### Calculated maximum atomic spin moment and formation energy for crystals that contain chromium

This table lists the maximum atomic spin moment and formation energy of 8 crystals that contain chromium. The values were calculated with PBE in VASP 6.6.1. The calculations did not produce the mean atomic mass. It was worked out from the formula.

```
crystal                  max. spin moment of an atom (μB)  mean atomic mass (u)  formation energy (eV/atom)
Zr3Ti3CrN7 (Cm)                                      2.51                 40.52                      −1.502
TiNb2CrN4 (P2/m)                                     2.30                 42.71                      −1.028
CrCoSi6As6 (P2_1)                                    2.62                 52.07                      −0.069
Cr5Cu4Ge4 (I4/m)                                     2.54                 61.90                       0.082
HfCrN2 (P-3m1)                                       2.35                 64.62                      −0.873
HfVCr4 (P-3m1)                                       0.00                 72.90                       0.004
Ti4CrBi2 (I4/mcm)                                    0.00                 94.49                      −0.216
Hf2Ta2Cr3Mo5 (P6_3/mmc)                              0.00                112.88                      −0.057
```

A mean maximum atomic spin moment of 2.39 μB is found for the 3 crystals that contain nitrogen. The remaining crystals give a mean of 1.03 μB. The maximum atomic spin moment and the mean atomic mass seem to move in opposite directions. There may be exceptions to this. One exception can be seen when CrCoSi6As6 is compared with Zr3Ti3CrN7. CrCoSi6As6 has the larger maximum atomic spin moment, 2.62 μB against 2.51 μB. But its mean atomic mass is higher, 52.07 u against 40.52 u.